# A comparison of Fermi velocity and density of states near the Fermi level across crystals of the WC type

For 6 crystals of the WC type, we collect here the Fermi velocity and density of states near the Fermi level as obtained from SCAN calculations carried out in VASP. The crystal structures entering these calculations had been relaxed with LDA in a prior step. The mean atomic mass is not a result of the calculations but follows directly from the chemical formula.

| crystal | mean Fermi velocity (×10⁵ m/s) | DOS within 0.2 eV of the Fermi level (states/eV per atom) | mean atomic mass (u) |
|---|---|---|---|
| SiC | 11.51 | 0.261 | 20 |
| WN | 7.73 | 0.461 | 99 |
| LuY | 3.31 | 1.591 | 132 |
| LaY | 3.08 | 1.586 | 114 |
| YSc | 2.83 | 1.711 | 67 |
| DyY | 1.48 | 2.240 | 126 |

Of all entries, DyY shows the highest density of states near the Fermi level and SiC the lowest. A higher Fermi velocity generally goes along with a lower density of states near the Fermi level in this set. An example of an exception is provided by LuY and LaY. The Fermi velocity is higher for LuY (3.31 ×10⁵ m/s) than for LaY (3.08 ×10⁵ m/s), but the density of states near the Fermi level is higher for LuY, at 1.591 states/eV per atom against 1.586 states/eV per atom.